**Calculated density of states near the Fermi level and Fermi velocity for crystals that contain tellurium**

In this section we compare 8 crystals that contain tellurium. With PBE in CP2K, we calculate their density of states near the Fermi level and Fermi velocity, which the table lists. The calculations use crystal structures that we relax beforehand with PBE+D3(BJ). We do not calculate the mean atomic mass. We take it from the formula of each crystal.

```
crystal,DOS within 0.2 eV of the Fermi level (states/eV per atom),mean atomic mass (u),mean Fermi velocity (×10⁵ m/s)
NiPtTe2 (R3m),0.52,127.2,6.936
TiTeS (P3m1),0.41,69.2,3.343
PtTeS (P3m1),0.24,118.2,4.938
TaTe2 (R-3m),0.62,145.4,5.129
PtTe2 (CdI2 type),0.39,150.1,5.767
IrTe2 (CdI2 type),0.59,149.1,5.786
ZrTe2 (CdI2 type),0.33,115.5,5.417
VTeSe (R3m),0.34,85.8,2.433
```

The Fermi velocity and the mean atomic mass mostly rise together: a higher Fermi velocity usually comes with a higher mean atomic mass. The trend breaks for NiPtTe2 and PtTe2. Although the Fermi velocity of NiPtTe2 is higher (6.936 ×10⁵ m/s, compared with 5.767 ×10⁵ m/s for PtTe2), the mean atomic mass of NiPtTe2 is lower (127.2 u, compared with 150.1 u). The 3 crystals that contain platinum have a mean Fermi velocity of 5.880 ×10⁵ m/s, while the others average 4.422 ×10⁵ m/s.